**Arsenic vacancies in crystals that contain phosphorus and their calculated outward shift of the neighbours and maximum shift of a host atom**

I used GPAW with PBE to calculate the outward shift of the neighbours and maximum shift of a host atom of 14 arsenic vacancies in crystals that contain phosphorus, and the table lists the results.

\begin{tabular}{lrrrr}
\hline
crystal & crystal structure & defect & mean outward shift of neighbours (Å) & max. shift of a host atom (Å) \\
\hline
As4P3Br3 & – & As vacancy (next to 4 P), sheet, cell of 29 atoms & -0.4 & 1.00 \\
In3AsP2 & I-4m2 & As vacancy, cell of 29 atoms & -0.3 & 0.40 \\
Al5AsP4 & I-4 & As vacancy, cell of 39 atoms & -0.2 & 0.25 \\
Al3As2P & Imm2 & As vacancy, cell of 29 atoms & -0.2 & 0.50 \\
Ga2AsP & R3m & As vacancy, cell of 27 atoms & -0.2 & 0.47 \\
In2AsP & R3m & As vacancy, cell of 27 atoms & -0.2 & 0.47 \\
Al4As3P & Amm2 & As vacancy (site 2 of 2), cell of 31 atoms & -0.2 & 0.59 \\
Al8As5P3 & Cm & As vacancy (site 1 of 5), cell of 31 atoms & -0.2 & 0.47 \\
AlIn2As2P & P3m1 & As vacancy (next to 1 Al and 3 In), cell of 23 atoms & -0.2 & 0.35 \\
Al2AsP & P3m1 & As vacancy (site 2 of 2), cell of 31 atoms & -0.2 & 0.19 \\
Al2GaAs2P & P3m1 & As vacancy (next to 3 Al and 1 Ga), cell of 23 atoms & -0.2 & 0.63 \\
Al4AsP3 & R3m & As vacancy, cell of 31 atoms & -0.2 & 0.17 \\
In4As3P & R3m & As vacancy (site 2 of 3), cell of 31 atoms & -0.2 & 0.48 \\
Li2Zn2AsP & R3m & As vacancy, +1.2\% biaxial strain in the (0001) plane, cell of 23 atoms & -0.1 & 0.41 \\
\hline
\end{tabular}

In this table, the outward shift of the neighbours and the maximum shift of a host atom show no clear relation to each other. The maximum shift of a host atom ranges from 0.17 Å for the As vacancy in Al4AsP3 to 1.00 Å for the As vacancy in As4P3Br3.